## Results for point defects in crystals that contain oxygen: gap between filled and empty levels and maximum atomic spin moment

The table covers 6 point defects in crystals that contain oxygen. Its columns give the gap between filled and empty levels and maximum atomic spin moment. Every value comes from a calculation with r2SCAN+rVV10 in VASP 6.6.1. The geometries were not relaxed in these runs. They had been relaxed with r2SCAN before.

| crystal | crystal structure | defect | gap between filled and empty levels (eV) | max. spin moment of an atom (μB) |
|---|---|---|---|---|
| MnCO3 | R-3c | Mn vacancy, cell of 39 atoms | 0.0 | 4.6 |
| Mn3WO6 | R-3 | Ta-doped, cell of 40 atoms | 0.0 | 4.4 |
| SiO2 | I-42d | Si vacancy, cell of 23 atoms | 1.4 | 0.7 |
| Zr3SiO8 | P-43m | Zr vacancy, cell of 47 atoms | 0.9 | 0.7 |
| Ag2O3 | Fdd2 | Pd-doped, cell of 30 atoms | 0.3 | 0.6 |
| BaSi6N8O | Imm2 | Al-doped, cell of 32 atoms | 0.0 | 0.1 |

3 crystals in the table contain silicon. Their mean gap between filled and empty levels is 0.8 eV. The others average 0.1 eV. The gap between filled and empty levels and the maximum atomic spin moment are not clearly related here.